### Computed density, mean nearest-neighbour distance and effective hole mass of crystals of space group P-4m2 that contain oxygen

This entry records density, mean nearest-neighbour distance and effective hole mass of 11 crystals of space group P-4m2 that contain oxygen. The values were calculated with LDA, using VASP. The mean atomic mass came from the formula, not from the calculations.

| crystal | mean atomic mass (u) | density (g/cm³) | mean nearest-neighbour distance (Å) | hole mass (mₑ) |
|---|---|---|---|---|
| Hf4TiSi2SnO16 | 49.7 | 7.3 | 1.80 | 7.569 |
| ZrHf4TiSi2O16 | 48.6 | 7.1 | 1.80 | 5.927 |
| LaNbO4 | 49.3 | 6.7 | 2.16 | 3.759 |
| Hf4TiSi2GeO16 | 47.8 | 7.2 | 1.76 | 3.443 |
| CaZnO2 | 34.4 | 4.1 | 2.06 | 1.980 |
| YTaO4 | 55.6 | 8.4 | 2.09 | 1.292 |
| LuTaO4 | 70.0 | 11.0 | 2.06 | 1.275 |
| ScNbO4 | 33.6 | 5.4 | 2.01 | 1.181 |
| ScTaO4 | 48.3 | 7.9 | 2.01 | 1.148 |
| NbGaO4 | 37.8 | 6.3 | 1.92 | 1.101 |
| MgZn2CdO4 | 41.4 | 5.5 | 1.98 | 0.520 |

The highest density was found for LuTaO4, at 11.0 g/cm³. The lowest density was that of CaZnO2, at 4.1 g/cm³. A tendency showed between density and mean atomic mass: the two mostly rose together. The comparison of Hf4TiSi2GeO16 with LaNbO4 ran the other way. With 7.2 g/cm³ against 6.7 g/cm³, Hf4TiSi2GeO16 had the higher density, yet its mean atomic mass of 47.8 u was lower than the 49.3 u of LaNbO4. Although the atoms of LaNbO4 were heavier on average than those of Hf4TiSi2GeO16, LaNbO4 was the less dense of the two, because its atoms took up more room (12.2 Å³ per atom against 11.0 Å³). Since density is the mean atomic mass divided by the volume per atom, this accounts for the difference. A mean density of 9.1 g/cm³ was found for the 3 crystals that contain tantalum, and of 6.2 g/cm³ for the others.